## Densities across crystals of space group I-4m2 that contain hydrogen

Using VASP with PBE, the densities were calculated for 12 crystals of space group I-4m2 that contain hydrogen, and the results are collected below. The mean atomic mass column follows from the formulas and is not an outcome of the calculations.

| crystal | density (g/cm³) | mean atomic mass (u) |
|---|---|---|
| TaH | 14.55 | 90.98 |
| Hf8H | 12.88 | 158.77 |
| Mo3H | 9.50 | 72.21 |
| Ta2H5 | 8.96 | 52.42 |
| TaH4 | 8.89 | 37.00 |
| Nb8H | 8.17 | 82.70 |
| In8H | 6.63 | 102.17 |
| Ga8H | 5.88 | 62.09 |
| Sn2H3Br | 5.17 | 53.39 |
| AlGeSbH2 | 4.86 | 44.68 |
| Mg8H | 1.73 | 21.72 |
| Ca8H | 1.58 | 35.74 |

In general, the mean atomic mass is higher where the density is higher, although the trend is not strict. The tendency does not hold for Mo3H and In8H. Although Mo3H has a higher density (9.50 g/cm³, against 6.63 g/cm³ for In8H), its mean atomic mass of 72.21 u is lower than the 102.17 u of In8H. That In8H is less dense than Mo3H while having heavier atoms is explained by the volume per atom alone. It amounts to 25.60 Å³ for In8H, whereas Mo3H has 12.62 Å³. Averaged over the 3 crystals that contain tantalum, the density is 10.80 g/cm³. For the remaining crystals the mean is 6.27 g/cm³. In terms of density, TaH (14.55 g/cm³) and Ca8H (1.58 g/cm³) mark the two ends of the range.